# Point defects in crystals that contain selenium and their calculated defect formation energy, outward shift of the neighbours and maximum shift of a host atom

In this exercise we examine 7 point defects in crystals that contain selenium. The table reports their defect formation energy, outward shift of the neighbours and maximum shift of a host atom, each calculated with PBEsol as implemented in GPAW.

```json
[
  {"crystal": "Ge6TeSe2S3", "crystal structure": "P3m1", "defect": "Te-on-S antisite (site 2 of 3), cell of 36 atoms", "defect formation energy (eV)": 0.65, "mean outward shift of neighbours (Å)": 0.2, "max. shift of a host atom (Å)": 0.210},
  {"crystal": "AlHSe2", "crystal structure": "Pnma", "defect": "H vacancy, cell of 31 atoms", "defect formation energy (eV)": 0.91, "mean outward shift of neighbours (Å)": 0.0, "max. shift of a host atom (Å)": 0.240},
  {"crystal": "InCuSe2", "crystal structure": "I-42d", "defect": "Cu-on-Se antisite, cell of 32 atoms", "defect formation energy (eV)": 2.86, "mean outward shift of neighbours (Å)": 0.0, "max. shift of a host atom (Å)": 0.393},
  {"crystal": "Na2Li2TeSe", "crystal structure": "R3m", "defect": "Se vacancy, cell of 23 atoms", "defect formation energy (eV)": 3.67, "mean outward shift of neighbours (Å)": 0.0, "max. shift of a host atom (Å)": 0.436},
  {"crystal": "WMo2Se6", "crystal structure": "–", "defect": "Se-on-Mo antisite (site 1 of 2), sheet, cell of 27 atoms", "defect formation energy (eV)": 5.24, "mean outward shift of neighbours (Å)": 0.1, "max. shift of a host atom (Å)": 0.195},
  {"crystal": "ZrHfSe4", "crystal structure": "I-4m2", "defect": "Zr vacancy, cell of 29 atoms", "defect formation energy (eV)": 6.17, "mean outward shift of neighbours (Å)": 0.0, "max. shift of a host atom (Å)": 0.162},
  {"crystal": "SrLa2Se2S2", "crystal structure": "Cc", "defect": "La vacancy (site 2 of 2), cell of 27 atoms", "defect formation energy (eV)": 7.04, "mean outward shift of neighbours (Å)": 0.2, "max. shift of a host atom (Å)": 0.605}
]
```

No clear tendency links the maximum shift of a host atom with the defect formation energy in this set of crystals. The highest defect formation energy in the table belongs to the La vacancy in SrLa2Se2S2 (7.04 eV), the lowest to the Te-on-S antisite in Ge6TeSe2S3 (0.65 eV).

The defects are taken to be neutral, and their energies refer to atoms exchanged with the pure elements.